Below you'll find formation energy and mean nearest-neighbour distance of 18 crystals of space group C2/m, as calculated with PBEsol in VASP 6.6.1.

| crystal | formation energy (eV/atom) | mean nearest-neighbour distance (Å) |
|---|---|---|
| NiCu7 | 0.00 | 2.5006 |
| In2Au | −0.09 | 2.9525 |
| Al6FeMo | −0.21 | 2.6415 |
| Ta2As3 | −0.39 | 2.5672 |
| Sn4TeSe2S | −0.39 | 2.9506 |
| Mg6Si2SO | −0.73 | 2.2799 |
| Mg2ZnCdS4 | −0.99 | 2.5737 |
| La4Ga2N5 | −1.04 | 2.0822 |
| FeCuS2O8 | −1.26 | 1.5606 |
| AlIn2Cu3O6 | −1.48 | 1.8957 |
| Hf3Ti4N7 | −1.94 | 2.1376 |
| Hf5N5O2 | −2.30 | 2.1517 |
| Na4Cr2NiPdF14 | −2.36 | 2.0042 |
| ScTaPb2O6 | −2.46 | 2.1206 |
| Nb8Ag2O21 | −2.50 | 1.9658 |
| ZrW2O8 | −2.51 | 1.8276 |
| ZrV3O8 | −2.66 | 1.9225 |
| Mg4HfTiO8 | −3.05 | 1.9851 |

In2Au has the largest mean nearest-neighbour distance here (2.9525 Å), and FeCuS2O8 the smallest (1.5606 Å). In general, a higher formation energy comes with a larger mean nearest-neighbour distance in this table. Compare FeCuS2O8 with ScTaPb2O6: FeCuS2O8 has the higher formation energy, −1.26 eV/atom against −2.46 eV/atom, while its mean nearest-neighbour distance of 1.5606 Å is smaller than the 2.1206 Å of ScTaPb2O6. Another case that goes against the trend is NiCu7 versus Sn4TeSe2S. NiCu7 has the higher formation energy (0.00 eV/atom against −0.39 eV/atom), yet its mean nearest-neighbour distance of 2.5006 Å is smaller than the 2.9506 Å of Sn4TeSe2S.